The values of minimum direct gap, ionisation energy and electron affinity in the table come from RPBE calculations in GPAW on 11 films that contain aluminium. A relaxation with PBEsol precedes these calculations and fixes the structures.

<table>
<tr><th>crystal</th><th>crystal structure</th><th>film</th><th>minimum direct gap (eV)</th><th>ionisation energy (eV)</th><th>electron affinity (eV)</th></tr>
<tr><td>AlInAsP(010)</td><td>Cc</td><td>12.2 Å</td><td>1.683</td><td>5.12</td><td>3.827</td></tr>
<tr><td>AlN(11-20)</td><td>P6_3/mmc</td><td>16.5 Å</td><td>2.078</td><td>4.39</td><td>2.313</td></tr>
<tr><td>AlGa2AsP2(11-20)</td><td>P3m1</td><td>9.8 Å</td><td>1.202</td><td>5.15</td><td>4.221</td></tr>
<tr><td>Al3BiAs2(100)</td><td>I-4m2</td><td>8.3 Å</td><td>0.949</td><td>4.31</td><td>3.866</td></tr>
<tr><td>AlGa3As2P2(010)</td><td>Cm</td><td>5.9 Å</td><td>0.509</td><td>5.12</td><td>4.758</td></tr>
<tr><td>AlAs(11-20)</td><td>wurtzite</td><td>4.0 Å</td><td>2.183</td><td>5.46</td><td>3.387</td></tr>
<tr><td>Al2O3(0001)</td><td>R-3c</td><td>4.3 Å</td><td>3.353</td><td>5.35</td><td>2.005</td></tr>
<tr><td>Al5Ga3In2N10(11-20)</td><td>–</td><td>8 Å, In at the surface</td><td>1.486</td><td>5.05</td><td>3.629</td></tr>
<tr><td>AlInCu2O4(010)</td><td>C2/m</td><td>4.6 Å</td><td>0.462</td><td>4.37</td><td>3.934</td></tr>
<tr><td>GaAlN2(11-20)</td><td>P3m1</td><td>4.7 Å</td><td>1.723</td><td>5.32</td><td>3.595</td></tr>
<tr><td>ScAlN2(001)</td><td>I4_1/amd</td><td>8.4 Å</td><td>1.390</td><td>3.63</td><td>2.243</td></tr>
</table>

Where the electron affinity is larger, the minimum direct gap is usually smaller. An exception is GaAlN2(11-20), whose electron affinity of 3.595 eV is larger than that of ScAlN2(001) (2.243 eV), while its minimum direct gap, 1.723 eV, is larger than that of ScAlN2(001), 1.390 eV. Of all entries, Al2O3(0001) has the largest minimum direct gap, at 3.353 eV, and AlInCu2O4(010) has the smallest, at 0.462 eV.